Below are calculated ionisation energy and minimum direct gap for 9 films that contain mercury. The values come from PBE calculations run in Quantum ESPRESSO.

| crystal | crystal structure | film | ionisation energy (eV) | minimum direct gap (eV) |
|---|---|---|---|---|
| HgTe(110) | zinc blende | 11.8 Å | 4.91 | 0.34 |
| CdHg4S5(100) | I-4m2 | 8.5 Å | 5.69 | 0.83 |
| Hg2SeS(11-20) | P3m1 | 8.7 Å | 5.61 | 0.86 |
| Cd2HgTe2Se(100) | I-4m2 | 6.9 Å | 5.17 | 0.97 |
| Zn4HgTeSe4(100) | Imm2 | 8.4 Å | 5.39 | 1.12 |
| Hg2TeSe(11-20) | P3m1 | 4.6 Å | 5.34 | 1.44 |
| ZnCd2Hg2Te5(11-20) | R3m | 4.6 Å | 5.27 | 1.63 |
| MgHgS2(11-20) | R3m | 8.3 Å | 6.12 | 1.68 |
| Cs2HgO2(110) | I4/mmm | 6.4 Å | 3.47 | 2.10 |

There is no clear relation between ionisation energy and minimum direct gap in this table. Of all entries, the ionisation energy is highest for MgHgS2(11-20), at 6.12 eV, and lowest for Cs2HgO2(110), at 3.47 eV. Crystals that contain sulfur, 3 in total, average 5.81 eV in ionisation energy. The remaining crystals average 4.92 eV.